## Table of maximum gap near the Fermi level and maximum atomic spin moment for point defects in crystals that contain indium

The table below lists the maximum gap near the Fermi level and maximum atomic spin moment of 13 point defects in crystals that contain indium, calculated with WC in SIESTA. Geometries were taken from a previous relaxation with PBEsol.

| crystal | crystal structure | defect | max. gap near the Fermi level (eV) | max. spin moment of an atom (μB) |
|---|---|---|---|---|
| ScAl2InO6 | R3 | Zn-doped, cell of 40 atoms | 3.2 | 0.10 |
| LuInAsCl | – | Cl vacancy, sheet, cell of 35 atoms | 1.0 | 0.23 |
| AlInO3 | R32 | Al vacancy, cell of 39 atoms | 2.3 | 0.32 |
| AlGa2InO6 | R3 | Ga vacancy (site 1 of 2), cell of 39 atoms | 2.6 | 0.36 |
| In2SeS | – | Sb-doped, sheet, cell of 32 atoms | 1.2 | 0.39 |
| Mg2AlIn3O8 | R-3m | In vacancy, cell of 27 atoms | 2.0 | 0.43 |
| ScInO3 | P6_3/mmc | Sc vacancy, cell of 29 atoms | 1.8 | 0.48 |
| Al3InO6 | Cm | 8.33% N | 2.5 | 0.50 |
| GaInB2N4 | I-4 | B vacancy (site 2 of 2), cell of 31 atoms | 1.6 | 0.52 |
| InGaZnO4 | R3m | In vacancy, cell of 27 atoms | 1.4 | 0.53 |
| InAlN2 | P3m1 | In vacancy, cell of 35 atoms | 0.6 | 0.59 |
| Ga2InAs3 | I-4m2 | Ti-doped, cell of 30 atoms | 0.6 | 0.80 |
| InFe3O6 | R3 | Co-doped, cell of 40 atoms | 0.4 | 3.77 |

In terms of maximum atomic spin moment, Co-doped InFe3O6 comes out on top with 3.77 μB, and Zn-doped ScAl2InO6 at the bottom with 0.10 μB. Maximum gap near the Fermi level and maximum atomic spin moment run roughly against each other: the crystals with a larger maximum gap near the Fermi level mostly have a smaller maximum atomic spin moment. A counterexample is given by Al3InO6 with 8.33% N and the Cl vacancy in LuInAsCl. Although Al3InO6 with 8.33% N has the larger maximum gap near the Fermi level (2.5 eV against 1.0 eV), a larger maximum atomic spin moment is obtained for it (0.50 μB against 0.23 μB).